Using PBEsol as implemented in VASP, the band gaps were computed for 12 crystals of space group P1. The table summarizes these values. The column for mean atomic mass comes from the chemical formula alone and not from the calculations.

| crystal | mean atomic mass (u) | band gap (eV) |
|---|---|---|
| TaNb2W3 | 153 | 0.000 |
| Zr3Hf3O2 | 105 | 0.000 |
| Zn3Hg3Se2S4 | 90 | 0.183 |
| Ta3Nb3P4N2 | 81 | 0.000 |
| AlGaIn4As4P2 | 76 | 0.353 |
| In2CdSeS3 | 74 | 1.245 |
| Ta3NbN4O4 | 63 | 1.727 |
| AlGaInP3 | 51 | 1.347 |
| Al2GaInS5O | 41 | 1.300 |
| ScAl3Ga4O12 | 30 | 3.121 |
| Si3GeN4O2 | 24 | 4.200 |
| Li2SeC2SN2 | 22 | 4.066 |

The 4 crystals that contain nitrogen have a mean band gap of 2.498 eV, compared with 0.944 eV for the others. The band gap and the mean atomic mass tend to move in opposite directions: most crystals with a larger band gap have a lower mean atomic mass. A case that does not fit is that of Ta3NbN4O4 and Al2GaInS5O. The band gap is 1.727 eV for Ta3NbN4O4 and 1.300 eV for Al2GaInS5O, and the mean atomic mass is 63 u and 41 u, so the crystal with the larger band gap here has the higher mean atomic mass.